My calculations with PBE+U in VASP 6.6.1 gave the net spin moment per atom, band gap on the k-point mesh and volume per atom of the 19 crystals of four elements shown in the table. Gaps under 0.1 eV are given as zero.

```
crystal                net moment per atom (μB)  gap on the k-point mesh (eV)  volume per atom (Å³)
Eu2MgSi2B (Fddd)                            2.4                           0.0                  22.1
Cs2KVF7 (P4/mbm)                            0.1                           2.0                  20.6
CsK2Fe2O4 (Cmcm)                            0.8                           1.0                  19.4
RbCoAgO2 (Cccm)                             0.0                           0.2                  16.8
Cs4MgNi3F12 (R-3m)                          0.3                           5.4                  16.3
BaSrGd4O8 (Pmc2_1)                          0.0                           3.4                  16.1
Rb3ZnFe2F9 (P6_3/mmc)                       0.5                           2.8                  15.7
Ba3CrRhO6 (R-3c)                            0.0                           2.0                  15.3
GdCr2Cu4Ge6 (Cmm2)                          0.5                           0.0                  15.2
Sr2GdMoO6 (P2_1/c)                          0.8                           1.3                  14.6
NiAg2P2O7 (C2/c)                            0.2                           1.8                  14.4
Ba5Ta2V2O15 (P-3m1)                         0.0                           1.4                  14.1
Na2NiGe2O6 (Fdd2)                           0.2                           2.7                  14.0
FeSeO3F (P2_1/c)                            0.0                           2.7                  13.5
Na2Li2MnO4 (Cmcm)                           0.3                           0.5                  12.6
CaLuVO4 (Aem2)                              0.3                           1.9                  12.4
Sc2V3InO9 (P6_3cm)                          0.0                           1.2                  12.0
V3Ni2SbO8 (C2)                              0.0                           0.9                  12.0
Mg2Zn2FeO5 (C2/m)                           0.0                           1.6                  10.1
```

For these crystals, knowing the band gap on the k-point mesh does not tell me much about the net spin moment per atom. The 4 crystals that contain fluorine have a mean band gap on the k-point mesh of 3.2 eV, while the others have a mean of 1.3 eV.